# Films with (010) faces that contain oxygen: minimum direct gap, electron affinity and ionisation energy

The table lists minimum direct gap, electron affinity and ionisation energy for 16 films with (010) faces that contain oxygen, calculated with PBE in CP2K. Geometries come from an earlier relaxation with PBEsol.

| crystal | crystal structure | film | minimum direct gap (eV) | electron affinity (eV) | ionisation energy (eV) |
|---|---|---|---|---|---|
| HfTiO4(010) | Pc | 4.7 Å | 3.857 | 4.0 | 7.809 |
| Ti2GeSnO8(010) | Immm | 9.8 Å | 0.898 | 6.5 | 7.442 |
| NbGaO4(010) | Cmmm | 10.0 Å | 1.657 | 5.7 | 7.335 |
| TaAlO4(010) | C2/c | 15.0 Å | 3.154 | 3.9 | 7.040 |
| Au2O3(010) | Fdd2 | 9.6 Å | 0.268 | 6.3 | 6.550 |
| Zn2SO(010) | Cm | 5.2 Å | 2.244 | 3.9 | 6.172 |
| BaSeO3(010) | P2_1/m | 8.5 Å | 3.566 | 2.4 | 5.957 |
| Li2HfO3(010) | C2/c | 8.9 Å | 3.309 | 2.3 | 5.598 |
| ZrHfO4(010) | P2_1/m | 5.2 Å | 3.135 | 2.4 | 5.469 |
| MgZnCdO3(010) | Cm | 5.0 Å | 1.670 | 4.0 | 5.468 |
| LiYO2(010) | P2_1/c | 12.2 Å | 3.073 | 1.5 | 4.580 |
| LiCo2AgO4(010) | C2/m | 5.7 Å | 0.289 | 4.2 | 4.422 |
| KY2AgO4(010) | C2/m | 6.8 Å | 2.607 | 1.4 | 4.007 |
| LaY3O6(010) | Cm | 7.3 Å | 2.761 | 1.3 | 3.970 |
| LaYO3(010) | C2/m | 5.7 Å | 2.473 | 1.4 | 3.720 |
| HfO2(010) | P2_1/c | 7.8 Å | 1.954 | 1.7 | 3.682 |

HfTiO4(010) has the highest ionisation energy at 7.809 eV. HfO2(010) has the lowest ionisation energy at 3.682 eV. On the whole, electron affinity follows ionisation energy: the higher the ionisation energy, the larger the electron affinity, with exceptions. BaSeO3(010) and LiCo2AgO4(010) go against this: BaSeO3(010) has the higher ionisation energy (5.957 eV against 4.422 eV) but the smaller electron affinity (2.4 eV against 4.2 eV). Ionisation energy averages 4.069 eV over the 4 crystals that contain yttrium and 6.079 eV over the remaining ones.